Below are volume per atom and net spin moment per atom of 10 crystals that contain manganese, calculated with r2SCAN+rVV10 using the unnamed code.

| crystal | volume per atom (Å³) | net moment per atom (μB) |
|---|---|---|
| MnH2O2 (C2/m) | 8.65 | 0.0 |
| La2MnZnO6 (R-3) | 11.66 | 0.3 |
| MnNi2Sn (Heusler) | 13.48 | 1.1 |
| TiMnRh2 (Heusler) | 14.20 | 1.2 |
| MnPt (CsCl type) | 14.92 | 2.3 |
| Mn3CdGe2 (P6/mmm) | 17.16 | 1.5 |
| MnAg2Sn (Heusler) | 18.14 | 1.1 |
| MnRu5Sn6 (C2/m) | 19.46 | 0.5 |
| VMnSn2Se8 (P-1) | 23.50 | 0.3 |
| MnBr2 (R-3m) | 26.54 | 0.0 |

Sorting by the volume per atom does not sort the net spin moment per atom in any clear way.